Below are 19 crystals that contain gold with their formation energy, density and mean nearest-neighbour distance. The values come from PBEsol calculations in VASP. The mean atomic mass is not a calculated result. It follows from the formula.

| crystal | structure | formation energy (eV/atom) | density (g/cm³) | mean nearest-neighbour distance (Å) | mean atomic mass (u) |
|---|---|---|---|---|---|
| Mg2GaAuS4 | I-42m | −0.90 | 4.28 | 2.35 | 55.44 |
| AlCd2AuSe4 | I-42m | −0.50 | 6.11 | 2.49 | 95.58 |
| AuAsF4 | Pmn2_1 | −1.35 | 6.25 | 1.96 | 57.98 |
| AlAuSeS | I2_12_12_1 | −0.51 | 6.32 | 2.35 | 83.75 |
| AlAuSe2 | I-42d | −0.44 | 6.65 | 2.45 | 95.47 |
| Sc2AgAuO4 | P-6m2 | −2.32 | 7.01 | 2.06 | 57.34 |
| CdAu2GeTe4 | I-42m | −0.08 | 7.31 | 2.69 | 136.17 |
| AuPtGe2Sn6 | P1 | −0.17 | 9.17 | 2.72 | 124.96 |
| Li2AuBi | F-43m | −0.46 | 9.32 | 2.90 | 104.96 |
| Ti2AuPd | Pmm2 | −0.49 | 10.62 | 2.76 | 99.78 |
| CuAgAuSn | Pmmm | −0.01 | 11.96 | 2.86 | 121.77 |
| InCoAuBi | Pmn2_1 | 0.10 | 12.09 | 2.64 | 144.93 |
| GaAg2Au | P-6m2 | −0.04 | 12.10 | 2.79 | 120.61 |
| CuAuPd4Sn2 | Amm2 | −0.38 | 12.11 | 2.74 | 115.45 |
| Ag2AuPb2 | Cmce | 0.06 | 12.37 | 2.86 | 165.42 |
| Zr3CuAu3Pb2 | P-62m | −0.25 | 12.63 | 2.71 | 149.17 |
| Cu2Ag2Au3Sn2 | P3m1 | −0.02 | 12.70 | 2.70 | 130.13 |
| FeAu | R-3m | 0.26 | 14.46 | 2.72 | 126.41 |
| AlAu5 | P-62m | −0.18 | 16.87 | 2.82 | 168.64 |

Where the mean atomic mass is higher, the density is mostly higher too. The tendency does not hold for CdAu2GeTe4 and CuAuPd4Sn2. Although CdAu2GeTe4 has the higher mean atomic mass of the two (136.17 u, 115.45 u), its density of 7.31 g/cm³ is lower than the 12.11 g/cm³ of CuAuPd4Sn2. Density is mass per volume, and here the volume decides it: 30.9 Å³ per atom in CdAu2GeTe4 against 15.8 Å³ in CuAuPd4Sn2. Hence CdAu2GeTe4 is less dense despite its heavier atoms. The tendency also fails for AlCd2AuSe4 and Sc2AgAuO4. Although AlCd2AuSe4 has the higher mean atomic mass of the two (95.58 u, against 57.34 u for Sc2AgAuO4), its density is lower: 6.11 g/cm³ as opposed to 7.01 g/cm³. Although the atoms of AlCd2AuSe4 are heavier, it is the less dense of the two because they take up more room: 26.0 Å³ per atom against 13.6 Å³ for Sc2AgAuO4. Averaged over the 3 crystals that contain selenium, the density is 6.36 g/cm³, against 10.70 g/cm³ for the rest. The density ranges from 4.28 g/cm³ for Mg2GaAuS4 to 16.87 g/cm³ for AlAu5.